The data cover 15 hydrogen interstitials. Their maximum shift of a host atom and defect formation energy were computed in MACE 0.3.16 at the MACE-MPA-0 level.

| crystal | crystal structure | defect | max. shift of a host atom (Å) | defect formation energy (eV) |
|---|---|---|---|---|
| SrCl2 | fluorite | H interstitial, cell of 25 atoms | 0.1 | 2.31 |
| Mg3ZnO4 | R-3m | H interstitial, cell of 33 atoms | 0.3 | 2.09 |
| MnB2 | P6/mmm | H interstitial, cell of 25 atoms | 0.1 | 1.42 |
| TaNbC2 | R-3m | H interstitial, cell of 29 atoms | 0.1 | 1.17 |
| GaP | wurtzite | H interstitial, cell of 37 atoms | 0.7 | 1.16 |
| MgO | P4_2/mnm | H interstitial, cell of 33 atoms | 1.0 | 1.11 |
| Si11Ge | Pmm2 | H interstitial, cell of 25 atoms | 0.5 | 1.04 |
| AlNi | CsCl type | H interstitial, cell of 33 atoms | 0.1 | 0.71 |
| Mg4Si3SnN8 | P-4 | H interstitial, cell of 33 atoms | 0.2 | 0.66 |
| Al3CuRu | I4mm | H interstitial, cell of 26 atoms | 0.3 | 0.62 |
| Ta4NbN5 | P-6m2 | H interstitial, cell of 41 atoms | 0.0 | 0.54 |
| GePb | zinc blende | H interstitial, cell of 33 atoms | 0.6 | 0.49 |
| ThPd3 | P6_3/mmc | H interstitial, cell of 33 atoms | 0.1 | 0.26 |
| TiO2 | P3_121 | H interstitial, cell of 28 atoms | 0.9 | -0.32 |
| Ba2NaOsO6 | Fm-3m | H interstitial, cell of 31 atoms | 0.6 | -0.68 |

These data show no clear dependence of the defect formation energy on the maximum shift of a host atom. The highest defect formation energy in the table belongs to the H interstitial in SrCl2, at 2.31 eV. The lowest belongs to the H interstitial in Ba2NaOsO6, at -0.68 eV. All defects are neutral. Their energies refer to atoms exchanged with the pure elements.